### Density and mean nearest-neighbour distance of crystals of space group P4/mmm

The 13 crystals of space group P4/mmm in the table are listed with their density and mean nearest-neighbour distance. These were obtained from calculations with PET-OMAD-S+D3(BJ) in UPET. The column of mean atomic mass is derived from the formula and is not a result of the calculations.

```json
[
  {"crystal": "Sc3AlN4", "density (g/cm³)": 4.4, "mean nearest-neighbour distance (Å)": 2.108, "mean atomic mass (u)": 27},
  {"crystal": "MgZnO2", "density (g/cm³)": 5.4, "mean nearest-neighbour distance (Å)": 2.101, "mean atomic mass (u)": 30},
  {"crystal": "Ca2ZrTiO6", "density (g/cm³)": 4.3, "mean nearest-neighbour distance (Å)": 2.105, "mean atomic mass (u)": 32},
  {"crystal": "NaLaTi2O6", "density (g/cm³)": 5.2, "mean nearest-neighbour distance (Å)": 2.068, "mean atomic mass (u)": 35},
  {"crystal": "SrMgO2", "density (g/cm³)": 4.5, "mean nearest-neighbour distance (Å)": 2.366, "mean atomic mass (u)": 36},
  {"crystal": "KLaTi2O6", "density (g/cm³)": 5.3, "mean nearest-neighbour distance (Å)": 2.090, "mean atomic mass (u)": 37},
  {"crystal": "InHF2", "density (g/cm³)": 3.9, "mean nearest-neighbour distance (Å)": 1.967, "mean atomic mass (u)": 38},
  {"crystal": "Sr2ZrTiO6", "density (g/cm³)": 5.4, "mean nearest-neighbour distance (Å)": 2.125, "mean atomic mass (u)": 41},
  {"crystal": "Zr3HfO8", "density (g/cm³)": 7.6, "mean nearest-neighbour distance (Å)": 2.175, "mean atomic mass (u)": 48},
  {"crystal": "Ba2ZrTiO6", "density (g/cm³)": 6.3, "mean nearest-neighbour distance (Å)": 2.156, "mean atomic mass (u)": 51},
  {"crystal": "CsRbSn2Cl6", "density (g/cm³)": 3.5, "mean nearest-neighbour distance (Å)": 2.935, "mean atomic mass (u)": 67},
  {"crystal": "SrCaAsBr", "density (g/cm³)": 4.3, "mean nearest-neighbour distance (Å)": 2.993, "mean atomic mass (u)": 71},
  {"crystal": "Sr2SeS", "density (g/cm³)": 4.4, "mean nearest-neighbour distance (Å)": 3.004, "mean atomic mass (u)": 72}
]
```

In the table, Sr2SeS has the largest mean nearest-neighbour distance, at 3.004 Å, and InHF2 has the smallest mean nearest-neighbour distance, at 1.967 Å. Crystals with a larger mean nearest-neighbour distance mostly have a higher mean atomic mass as well.

An exception: Sc3AlN4, with a larger mean nearest-neighbour distance than InHF2 (2.108 Å against 1.967 Å), has a mean atomic mass of 27 u, which is lower than the 38 u of InHF2. SrMgO2 and Sr2ZrTiO6 deviate too: the larger mean nearest-neighbour distance belongs to SrMgO2 (2.366 Å, against 2.125 Å for Sr2ZrTiO6), but so does the lower mean atomic mass (36 u, against 41 u).